The table below lists the work function, density of states near the Fermi level, surface energy and mean nearest-neighbour distance of 9 films with (110) faces, all calculated with PBEsol in VASP 6.6.1.

| crystal | crystal structure | film | work function (eV) | DOS within 0.2 eV of the Fermi level (states/eV per atom) | surface energy (J/m²) | mean nearest-neighbour distance (Å) |
|---|---|---|---|---|---|---|
| TiN(110) | rock salt | 7.4 Å | 3.13 | 0.496 | 3.046 | 2.0109 |
| Fe2PdRu(110) | P4/mmm | 8.4 Å | 4.84 | 1.463 | 2.161 | 2.5192 |
| AlPt(110) | P2_13 | 10.3 Å | 4.63 | 0.358 | 1.984 | 2.5294 |
| WMoSi3Ge(110) | P4mm | 6.8 Å | 4.38 | 0.666 | 2.322 | 2.5307 |
| MgNi(110) | CsCl type | 8.5 Å | 3.89 | 0.498 | 1.302 | 2.5564 |
| ScTaAlGa(110) | Pmm2 | 9.4 Å | 4.37 | 0.778 | 1.577 | 2.7309 |
| Nb(110) | bcc | 9.2 Å | 4.62 | 1.265 | 2.288 | 2.7435 |
| LiAg2Sn(110) | Heusler | 9.3 Å | 4.18 | 0.285 | 0.728 | 2.7737 |
| CaLaCd2(110) | Heusler | 5.4 Å | 3.29 | 0.721 | 0.779 | 3.1890 |

Of the crystals in the table, TiN(110) has the highest surface energy, at 3.046 J/m², and LiAg2Sn(110) has the lowest, at 0.728 J/m². Broadly speaking, where the surface energy is higher, the mean nearest-neighbour distance is smaller. Compare WMoSi3Ge(110) with Fe2PdRu(110). Although WMoSi3Ge(110) has the higher surface energy of the two (2.322 J/m² and 2.161 J/m²), its mean nearest-neighbour distance of 2.5307 Å is larger than the 2.5192 Å of Fe2PdRu(110).